This screening covered 9 tin-doped crystals. Their maximum atomic spin moment and distance to the site's neighbours were computed with PBEsol in VASP and are collected in the table.

```json
[
  {"crystal": "BN", "crystal structure": "–", "defect": "Sn-doped, sheet, cell of 32 atoms", "max. spin moment of an atom (μB)": 0.278, "mean distance to neighbours (Å)": 2.01},
  {"crystal": "AlPO4", "crystal structure": "I-4", "defect": "Sn-doped, cell of 30 atoms", "max. spin moment of an atom (μB)": 0.337, "mean distance to neighbours (Å)": 2.09},
  {"crystal": "ScRuBi2O6", "crystal structure": "R3", "defect": "Sn-doped, cell of 30 atoms", "max. spin moment of an atom (μB)": 1.030, "mean distance to neighbours (Å)": 2.46},
  {"crystal": "LiNbO3", "crystal structure": "R3c", "defect": "Sn-doped, cell of 40 atoms", "max. spin moment of an atom (μB)": 0.112, "mean distance to neighbours (Å)": 2.06},
  {"crystal": "FeCo", "crystal structure": "CsCl type", "defect": "Sn-doped, cell of 32 atoms", "max. spin moment of an atom (μB)": 2.719, "mean distance to neighbours (Å)": 2.53},
  {"crystal": "LiIO3", "crystal structure": "P6_3", "defect": "Sn-doped, cell of 30 atoms", "max. spin moment of an atom (μB)": 0.105, "mean distance to neighbours (Å)": 2.08},
  {"crystal": "ZnSb2O4", "crystal structure": "P4_2/mbc", "defect": "Sn-doped, cell of 28 atoms", "max. spin moment of an atom (μB)": 0.276, "mean distance to neighbours (Å)": 2.05},
  {"crystal": "Co", "crystal structure": "fcc", "defect": "Sn-doped, cell of 27 atoms", "max. spin moment of an atom (μB)": 1.622, "mean distance to neighbours (Å)": 2.56},
  {"crystal": "LiTi2InO6", "crystal structure": "R3", "defect": "Sn-doped, cell of 40 atoms", "max. spin moment of an atom (μB)": 0.181, "mean distance to neighbours (Å)": 2.15}
]
```

The distance to the site's neighbours ranges from 2.01 Å for Sn-doped BN to 2.56 Å for Sn-doped Co. On the whole, the larger the distance to the site's neighbours, the larger the maximum atomic spin moment. Sn-doped LiIO3 goes against the trend when set beside Sn-doped BN. Its distance to the site's neighbours is larger, 2.08 Å against 2.01 Å, while its maximum atomic spin moment is smaller, 0.105 μB against 0.278 μB. The 6 crystals that contain oxygen have a mean distance to the site's neighbours of 2.15 Å, compared with 2.37 Å for the rest.